Crystals of space group Pmm2 that contain oxygen: mean nearest-neighbour distance, band gap and formation energy

Using r2SCAN+rVV10 in VASP 6.6.1, we calculated the mean nearest-neighbour distance, band gap and formation energy of 11 crystals of space group Pmm2 that contain oxygen, and the results are listed below. For mean atomic mass, the formula is all that is needed, so this column is not a calculated property.

| crystal | mean atomic mass (u) | mean nearest-neighbour distance (Å) | band gap (eV) | formation energy (eV/atom) |
|---|---|---|---|---|
| Ga2TeI2O | 89.47 | 2.54 | 0.00 | -0.652 |
| Cr2TeI2O | 83.57 | 2.48 | 0.00 | -0.745 |
| Cr2SBr2O | 51.98 | 2.28 | 0.84 | -1.340 |
| MgSn5O6 | 59.49 | 2.13 | 0.16 | -1.625 |
| Ba2TaBiO6 | 76.06 | 2.13 | 1.99 | -2.727 |
| TlMo2BiO6 | 70.13 | 2.10 | 0.00 | -1.669 |
| Sr2TaBiO6 | 66.12 | 2.10 | 1.98 | -2.686 |
| TaPb2BiO6 | 90.03 | 2.08 | 1.56 | -1.898 |
| LaNbPb2O6 | 74.22 | 2.08 | 2.07 | -2.465 |
| Ca2TaBiO6 | 56.61 | 2.05 | 1.69 | -2.631 |
| TaSn2SbO6 | 63.61 | 2.03 | 1.14 | -1.798 |

- Moving one element down its group gives the series Ca2TaBiO6 1.69 eV, Sr2TaBiO6 1.98 eV, Ba2TaBiO6 1.99 eV. The band gap increases at each step.
- On the whole, formation energy and band gap pull in opposite directions here: where the formation energy is higher, the band gap is usually smaller.
- Counterexample: Cr2SBr2O, formation energy -1.340 eV/atom, band gap 0.84 eV, against TlMo2BiO6, formation energy -1.669 eV/atom, band gap 0.00 eV. The formation energy is higher for Cr2SBr2O, the band gap larger.
- A mean band gap of 1.67 eV applies to the 5 crystals that contain tantalum, against 0.51 eV for all other entries.

These results do not show which of the crystals can be made, and some of them have only ever existed on paper.